For 8 point defects in crystals that contain phosphorus we calculated the defect formation energy and gap between filled and empty levels with r2SCAN in GPAW, and the results are gathered in the table below.

| crystal | crystal structure | defect | defect formation energy (eV) | gap between filled and empty levels (eV) |
|---|---|---|---|---|
| B2PN | R3m | B-on-P antisite, cell of 28 atoms | 0.896 | 0.00 |
| InBSbP | R3m | P vacancy, cell of 27 atoms | 1.950 | 0.30 |
| B3P2N | Imm2 | B-on-P antisite, cell of 30 atoms | 2.421 | 0.35 |
| In6AsP5 | C222 | P vacancy (site 2 of 3), cell of 23 atoms | 2.875 | 0.00 |
| KPH2SO3 | Cm | O vacancy (next to 1 H), cell of 31 atoms | 3.505 | 5.30 |
| Al3As2P | I-4m2 | P vacancy, cell of 29 atoms | 4.894 | 0.00 |
| B12AsP | R3m | B vacancy (site 3 of 4), cell of 55 atoms | 5.139 | 0.57 |
| RuP2 | Pnnm | P interstitial, cell of 25 atoms | 6.243 | 0.00 |

Knowing the gap between filled and empty levels of a crystal here does not tell you much about its defect formation energy, since the two are not related in any obvious way.

The defects are neutral, and their energies refer to atoms exchanged with the pure elements.